### Calculated electron affinity, minimum direct gap and ionisation energy of films that contain selenium

The table lists the electron affinity, minimum direct gap and ionisation energy of 10 films that contain selenium. All values were calculated with HSE06@PBE in GPAW. The geometries come from an earlier relaxation with r2SCAN.

| crystal | crystal structure | film | electron affinity (eV) | minimum direct gap (eV) | ionisation energy (eV) |
|---|---|---|---|---|---|
| GeSn2Te2Se(11-20) | P3m1 | 8.5 Å | 3.9 | 1.279 | 5.0 |
| MgCdSe2(11-20) | R3m | 4.3 Å | 3.4 | 3.321 | 6.7 |
| Zn3Te2Se(11-20) | P3m1 | 4.3 Å | 2.8 | 3.263 | 6.1 |
| ZnCdSe2(11-20) | P3m1 | 4.1 Å | 3.4 | 3.290 | 6.7 |
| Zn2CdSeS2(11-20) | P3m1 | 3.9 Å | 3.3 | 3.452 | 6.8 |
| SnSeS(110) | Imma | 10.6 Å | 5.0 | 1.363 | 6.4 |
| ZnSe(10-10) | wurtzite | 7.0 Å | 3.5 | 2.852 | 6.4 |
| Pb6Te5Se(10-10) | P-3m1 | 7.8 Å | 4.0 | 1.142 | 5.1 |
| Pb2SeS(100) | P4/nmm | 4.2 Å | 3.0 | 2.384 | 5.2 |
| Cd3Se2S(100) | Imm2 | 4.3 Å | 3.6 | 2.807 | 6.4 |

Zn2CdSeS2(11-20) has the largest minimum direct gap here, 3.452 eV. Pb6Te5Se(10-10) has the smallest, 1.142 eV. Crystals with a larger minimum direct gap mostly have a higher ionisation energy as well. This is a tendency, not a strict rule. Zn3Te2Se(11-20) and SnSeS(110) do not fit the tendency. Zn3Te2Se(11-20) has a larger minimum direct gap (3.263 eV, against 1.363 eV for SnSeS(110)). Its ionisation energy is lower all the same (6.1 eV, against 6.4 eV).